For 17 crystals of three elements, the longitudinal speed of sound, volume per atom and Debye temperature were calculated with PBEsol using VASP, and the results are collected in the table.

```
crystal      structure  longitudinal speed of sound (km/s)  volume per atom (Å³)  elastic Debye temperature (K)
Si3Ge3N8            R3                                9.10                 10.43                         769.23
AlGa4N5            I-4                                7.77                 11.18                         654.27
Zr5SiN8          F-43m                                7.77                 12.53                         567.91
Nb2AlN        P6_3/mmc                                7.30                 13.72                         575.41
Be6TeS5             Cm                                7.38                 15.36                         585.14
HfInCu2        Heusler                                4.38                 15.71                         299.15
RbAlO2           Fd-3m                                6.41                 16.27                         440.88
InCuGe    half-Heusler                                3.23                 19.56                          73.00
Y2ZnCu         Heusler                                4.40                 20.97                         286.58
Y3Zn2Ag         P4/mmm                                4.24                 22.13                         272.73
NaScSe2           R-3m                                4.55                 22.47                         311.88
HgCdSe2         P4/mmm                                3.53                 22.66                         208.13
Mg4SiSn         P4/mmm                                5.71                 23.22                         393.70
Mg2TeS            P3m1                                4.44                 27.50                         232.24
GaAuTe2          I-42d                                3.35                 29.49                         180.92
Cd4TeSe3          Pmm2                                3.47                 29.64                         174.23
NaLaTe2           R-3m                                3.12                 33.48                         181.37
```

Of the crystals in the table, NaLaTe2 had the largest volume per atom, at 33.48 Å³, and Si3Ge3N8 the smallest volume per atom, at 10.43 Å³. A larger volume per atom tended to go with a lower Debye temperature in this set. The tendency did not hold for Mg4SiSn and InCuGe. Although the volume per atom of Mg4SiSn was larger (23.22 Å³, compared with 19.56 Å³), its Debye temperature came out higher (393.70 K, compared with 73.00 K).